# Calculated elastic constant C33, transverse speed of sound and band gap for crystals that contain zinc

The elastic constant C33, transverse speed of sound and band gap below were calculated for 7 crystals that contain zinc with PBEsol, using the unnamed plane-wave code.

| crystal | structure | C33 (GPa) | transverse speed of sound (km/s) | band gap (eV) |
|---|---|---|---|---|
| HfZn2SiO6 | R3 | 282.2 | 3.82 | 3.4 |
| ZnNiSn2 | P-3m1 | 161.4 | 2.23 | 0.0 |
| Mg2ZnHgTe4 | I-42m | 52.7 | 1.64 | 1.0 |
| HgZnTe2 | P6_3mc | 81.5 | 1.58 | 0.0 |
| Zn2TeSe | P-4m2 | 78.2 | 2.16 | 0.9 |
| Zn4SiGeO8 | I-4 | 166.6 | 2.87 | 2.3 |
| Zn2Hg2TeSe2S | P3m1 | 102.2 | 1.63 | 0.0 |

HfZn2SiO6 tops the table in elastic constant C33 with 282.2 GPa, while Mg2ZnHgTe4 is at the bottom with 52.7 GPa. In most cases, a crystal with a higher transverse speed of sound also has a higher elastic constant C33. Mg2ZnHgTe4 and HgZnTe2 are an exception. With 1.64 km/s against 1.58 km/s, Mg2ZnHgTe4 has the higher transverse speed of sound, yet its elastic constant C33 of 52.7 GPa is lower than the 81.5 GPa of HgZnTe2. Of the crystals, 4 contain tellurium. Their mean elastic constant C33 is 78.7 GPa, against 203.4 GPa for the others.